# Results for point defects in crystals that contain mercury: distance to the site's neighbours and change in volume per atom

Using PBEsol in Quantum ESPRESSO, we calculate the distance to the site's neighbours and change in volume per atom for each of 11 point defects in crystals that contain mercury. The table shows the values.

\begin{tabular}{lrrrr}
\hline
crystal & crystal structure & defect & mean distance to neighbours (Å) & change in volume (\%) \\
\hline
ZnHgSeS & P3m1 & Ga-doped, cell of 36 atoms & 2.45 & 1.1 \\
CdHgSeS & P3m1 & As-doped, cell of 36 atoms & 2.56 & -0.2 \\
Hg8Se3S5 & P3m1 & 6.67\% As & 2.54 & 0.3 \\
Zn3HgS4 & P3m1 & 5.56\% Au & 2.45 & 0.3 \\
KHgSb & P6\_3/mmc & 12.5\% Se & 2.79 & -1.5 \\
HgPtSn & half-Heusler & Ga-doped, cell of 24 atoms & 2.82 & 0.9 \\
CsHgSb & P6\_3/mmc & Te-doped, cell of 24 atoms & 2.97 & 0.4 \\
Zn3Hg3Te5S & P3m1 & 16.7\% Cu & 2.58 & -1.4 \\
CdHgS2 & P3m1 & 12.5\% Br & 2.89 & 5.2 \\
ZnHg3Te4 & P-43m & 16.7\% Al & 2.71 & -0.2 \\
Zn2HgTe2Se & I-4m2 & Al-doped, cell of 30 atoms & 2.64 & -0.4 \\
\hline
\end{tabular}

The change in volume per atom ranges from -1.5 % for KHgSb with 12.5% Se to 5.2 % for CdHgS2 with 12.5% Br. We find no clear link between distance to the site's neighbours and change in volume per atom here.